# Comparing elastic constant C44, elastic constant C33 and minimum optical phonon frequency across crystals of four elements

The table gives calculated elastic constant C44, elastic constant C33 and minimum optical phonon frequency for 12 crystals of four elements. The calculations were done in UPET at the PET-OMat-S level. The mean atomic mass in the table is not a calculated result, since it follows directly from the formula.

```
crystal      structure  mean atomic mass (u)  C44 (GPa)  C33 (GPa)  min. optical phonon at Γ (cm⁻¹)
K4BeAsP            R3m                 38.76        4.7       41.5                            47.74
SrLuFe2O5       P4/mmm                 50.47       48.1      136.6                           -34.68
MgGeAsP            R3m                 50.71       21.0      104.6                            59.35
AlB2Sb2P         I-4m2                 53.85       46.2      154.3                            72.20
MgCd4SeS4          R3m                 68.12       15.0       84.9                            29.38
GdCoAgB2         I-4m2                 69.13       75.7      253.5                           103.87
Cs3NbAl2Si3      P-62m                 69.98        9.2       37.9                            51.67
Fe2Co4GePb      P4/mmm                 78.41       74.7      199.0                            84.45
RbSr3AsSe2      P4/mmm                 83.03       11.2       92.1                            15.92
CuHgSeS           P3m1                 93.79       10.1       95.6                            21.58
AlHgSbSe           R3m                107.08       19.5       86.4                            29.21
ZrHf4Ta5Si6         P3                117.40       59.5      271.2                            65.79
```

When we compare the elastic constant C44 with the elastic constant C33, we see that a higher elastic constant C44 usually comes with a higher elastic constant C33. One case that goes against this is MgCd4SeS4 compared with CuHgSeS. With an elastic constant C44 of 15.0 GPa against 10.1 GPa, MgCd4SeS4 has the higher elastic constant C44, but its elastic constant C33 of 84.9 GPa is lower than the 95.6 GPa of CuHgSeS. The highest elastic constant C33 we found belongs to ZrHf4Ta5Si6, at 271.2 GPa. The lowest belongs to Cs3NbAl2Si3, at 37.9 GPa. The 3 crystals that contain arsenic have a mean elastic constant C33 of 79.4 GPa, compared with 146.6 GPa for the others.

A quick word on reading the phonon table: any negative value is really an imaginary frequency, so the structure would not stay stable in this form.